For 11 arsenic-doped crystals, the substitution energy, distance to the site's neighbours and change in volume per atom below were calculated with PET-OMat-S in UPET.

```
crystal,crystal structure,defect,substitution energy (eV),mean distance to neighbours (Å),change in volume (%)
LaCuSeO,P4/nmm,"As-doped, cell of 32 atoms",1.044,2.43,0.073
NbGeSb,P4/nmm,"As-doped, cell of 24 atoms",-0.197,3.03,-1.343
CrCuS2,R3m,"As-doped, cell of 28 atoms",1.590,2.39,0.734
Si7Sn,P3m1,"As-doped, cell of 32 atoms",-0.362,2.45,-1.521
RuSi,CsCl type,"As-doped, cell of 32 atoms",1.599,2.58,0.999
Si3C,P3m1,"As-doped, cell of 32 atoms",0.165,2.34,0.372
Si5Sn3,R3m,"As-doped, +1.6% biaxial strain in the (0001) plane, cell of 32 atoms",0.160,2.56,-0.006
Si9GeC4,Cm,"As-doped, cell of 28 atoms",0.666,2.01,0.851
AlAgSeS,R3m,"As-doped, +3% biaxial strain in the (0001) plane, cell of 28 atoms",0.840,2.55,0.371
Si4PbC5,P3m1,"As-doped, cell of 30 atoms",1.964,2.28,5.324
Mg2Pb4Se3S3,Cm,"As-doped, cell of 24 atoms",1.568,2.96,0.435
```

As a rule, a larger change in volume per atom goes with a higher substitution energy in this table. One exception: As-doped Si3C has a larger change in volume per atom than As-doped LaCuSeO (0.372 % against 0.073 %), while its substitution energy is lower (0.165 eV against 1.044 eV). The tendency also fails for As-doped Si9GeC4 and As-doped Mg2Pb4Se3S3. Although the change in volume per atom of As-doped Si9GeC4 is larger (0.851 % against 0.435 %), its substitution energy is lower (0.666 eV against 1.568 eV for As-doped Mg2Pb4Se3S3). Mean change in volume per atom: 2.182 % for the 3 crystals that contain carbon, -0.032 % for the rest.

Only neutral defects are considered, and atoms are exchanged with the pure elements in computing their energies.